We calculated electron affinity and minimum direct gap for 10 films that contain tin. The runs used HSE06@PBE in GPAW. Results are in the table. Before these calculations, the structures were relaxed with r2SCAN.

```
crystal	crystal structure	film	electron affinity (eV)	minimum direct gap (eV)
Si3Sn(100)	P2/m	17.1 Å, H-capped	3.691	1.01
SnC(110)	zinc blende	5.4 Å, H-capped	2.087	3.32
Zn2SnO4(010)	Pbam	4.9 Å	4.105	3.46
Sn3TeSe2(11-20)	P-3m1	8.7 Å	3.646	1.25
SnS2(001)	Fd-3m	7.8 Å	4.677	1.93
PtSnSe(001)	P2_13	6.4 Å	4.580	1.26
ZnSnAsP(010)	Cc	12.2 Å	4.229	1.39
SiSn(0001)	P-6m2	20.9 Å, H-capped	3.813	0.74
SnO2(0001)	P3_221	10.4 Å	5.265	3.45
BaSnS2(010)	P2_1/c	6.2 Å	1.553	2.85
```

The minimum direct gap ranges from 0.74 eV for SiSn(0001) to 3.46 eV for Zn2SnO4(010). No clear link between the electron affinity and the minimum direct gap appears in these results.